# Computed distance to the site's neighbours, change in volume per atom and density of states near the Fermi level for point defects in crystals that contain carbon

The distance to the site's neighbours, change in volume per atom and density of states near the Fermi level of the 8 point defects in crystals that contain carbon in the following table are calculated values, obtained with r2SCAN as implemented in VASP.

| crystal | crystal structure | defect | mean distance to neighbours (Å) | change in volume (%) | DOS within 0.4 eV of the Fermi level (states/eV per atom) |
|---|---|---|---|---|---|
| MoC | P6_3/mmc | Ti-doped, cell of 32 atoms | 2.22 | 0.232 | 0.49 |
| HfTa2C3 | I4/mmm | 11.1% Zr | 2.29 | 0.164 | 0.28 |
| Hf3Nb2C5 | R-3m | 16.7% Sc | 2.34 | 0.160 | 0.24 |
| HfTi3C3N | R3m | 8.33% Pb | 2.33 | 3.027 | 0.23 |
| Zr2CS | P6_3/mmc | B-doped, cell of 32 atoms | 2.36 | 0.735 | 0.20 |
| Zr2Al4C5 | R-3m | 8.33% In | 2.24 | 1.945 | 0.15 |
| Hf4C3N | Pm-3m | 12.5% Y | 2.39 | 3.081 | 0.14 |
| Si3GeC2 | Cm | In-doped, cell of 24 atoms | 2.18 | 3.530 | 0.09 |

In general, a higher density of states near the Fermi level goes along with a smaller change in volume per atom in this set. This is not without exceptions. Ti-doped MoC, whose density of states near the Fermi level of 0.49 states/eV per atom is higher than that of Hf3Nb2C5 with 16.7% Sc (0.24 states/eV per atom), has a change in volume per atom of 0.232 %, which is larger than the 0.160 % of Hf3Nb2C5 with 16.7% Sc.